**The density and volume per atom of crystals that contain titanium**

Calculations with PET-OMat-S, carried out in UPET 0.3.1, give the density and volume per atom of the 12 crystals that contain titanium listed below. The mean atomic mass in the table is not a result of the calculations but follows from the formula.

\begin{tabular}{lrrrr}
\hline
crystal & structure & density (g/cm³) & mean atomic mass (u) & volume per atom (Å³) \\
\hline
Ti2Ga3 & P4/m & 6.38 & 61.0 & 15.86 \\
TiVGe2 & Immm & 6.59 & 61.0 & 15.37 \\
Ti3Mo2N5 & Immm & 6.85 & 40.6 & 9.83 \\
Ti3Co8W & R3m & 9.11 & 66.6 & 12.14 \\
ZrTi3N4 & C2/m & 5.86 & 36.4 & 10.30 \\
TiTaW5Mo & R3m & 15.86 & 155.5 & 16.28 \\
Ti8Mn4Be3Os & Pm-3m & 6.38 & 51.2 & 13.33 \\
TiMo & Cmmm & 7.49 & 71.9 & 15.95 \\
SrTiNi2As2 & R3m & 5.93 & 67.1 & 18.78 \\
Ti2V2Si3Ge & Fmm2 & 5.10 & 44.3 & 14.42 \\
Ti2Al3AgRu4 & P4mm & 7.83 & 68.9 & 14.61 \\
Hf2TiSiO8 & Cmm2 & 7.08 & 46.7 & 10.96 \\
\hline
\end{tabular}

A tendency can be seen for the mean atomic mass to be higher in crystals whose volume per atom is larger. Against this trend, Ti2Ga3 has a larger volume per atom than Ti2Al3AgRu4 (15.86 Å³ and 14.61 Å³), but a mean atomic mass that is lower, 61.0 u as opposed to 68.9 u. With 18.78 Å³, SrTiNi2As2 shows the largest volume per atom of the set, whereas Ti3Mo2N5, at 9.83 Å³, shows the smallest volume per atom.